# Table of defect formation energy, maximum shift of a host atom and outward shift of the neighbours for molybdenum vacancies in crystals that contain sulfur

The table lists the defect formation energy, maximum shift of a host atom and outward shift of the neighbours of 8 molybdenum vacancies in crystals that contain sulfur, which we calculate with PBE+D3(BJ) in VASP.

| crystal | crystal structure | defect | defect formation energy (eV) | max. shift of a host atom (Å) | mean outward shift of neighbours (Å) |
|---|---|---|---|---|---|
| Ta2Mo2SeS7 | P3m1 | Mo vacancy (site 1 of 2), cell of 35 atoms | 6.2 | 0.33 | 0.03 |
| NbMo3SeS7 | P3m1 | Mo vacancy (site 1 of 3), cell of 35 atoms | 5.8 | 0.18 | -0.03 |
| TiMoSe2S2 | P3m1 | Mo vacancy (next to 3 S and 3 Se), cell of 35 atoms | 5.7 | 0.17 | 0.03 |
| NbWMo2S8 | P3m1 | Mo vacancy (site 1 of 2), cell of 35 atoms | 6.9 | 0.11 | 0.06 |
| WMoSe2S2 | P-6m2 | Mo vacancy, −1.5% biaxial strain in the (0001) plane, cell of 23 atoms | 4.9 | 0.10 | -0.10 |
| TiMoS4 | P-6m2 | Mo vacancy, cell of 23 atoms | 6.9 | 0.06 | 0.04 |
| Mo4Se7S | P3m1 | Mo vacancy (site 3 of 4), cell of 35 atoms | 5.4 | 0.05 | -0.04 |
| Mo2SeS3 | P3m1 | Mo vacancy (next to 6 S), cell of 23 atoms | 6.9 | 0.04 | 0.00 |

The outward shift of the neighbours tends to rise with the defect formation energy: where the defect formation energy is higher, the outward shift of the neighbours is mostly larger too. The Mo vacancy in Mo2SeS3 and the Mo vacancy in Ta2Mo2SeS7 go against this tendency: the Mo vacancy in Mo2SeS3 has the higher defect formation energy (6.9 eV against 6.2 eV), yet its outward shift of the neighbours is smaller, 0.00 Å against 0.03 Å.